# Calculated volume per atom and lattice parameter b of crystals of space group Pm that contain sulfur

Calculations with rev-vdW-DF2 in CP2K 2026.2 provided the volume per atom and lattice parameter b of the 8 crystals of space group Pm that contain sulfur in the table.

| crystal | volume per atom (Å³) | b (Å) |
|---|---|---|
| WMo3Se3S5 | 19.1 | 3.23 |
| NbMo3SeS7 | 18.7 | 3.25 |
| Nb2WMoSe4S4 | 20.1 | 3.33 |
| W3MoTe4S4 | 22.2 | 3.37 |
| TiSnSe2S2 | 23.5 | 3.59 |
| HfSnSe2S2 | 24.8 | 3.73 |
| ZrSnSe2S2 | 25.2 | 3.74 |
| Sn4Se7S | 26.5 | 3.91 |

The lattice parameter b ranges from 3.23 Å for WMo3Se3S5 to 3.91 Å for Sn4Se7S. In general, the lattice parameter b is larger where the volume per atom is larger.

Compared with NbMo3SeS7, WMo3Se3S5 has a larger volume per atom (19.1 Å³ against 18.7 Å³) and nevertheless a smaller lattice parameter b (3.23 Å against 3.25 Å). Grouping the table by whether the crystals contain molybdenum gives a mean lattice parameter b of 3.29 Å for those 4 crystals and 3.74 Å for the others.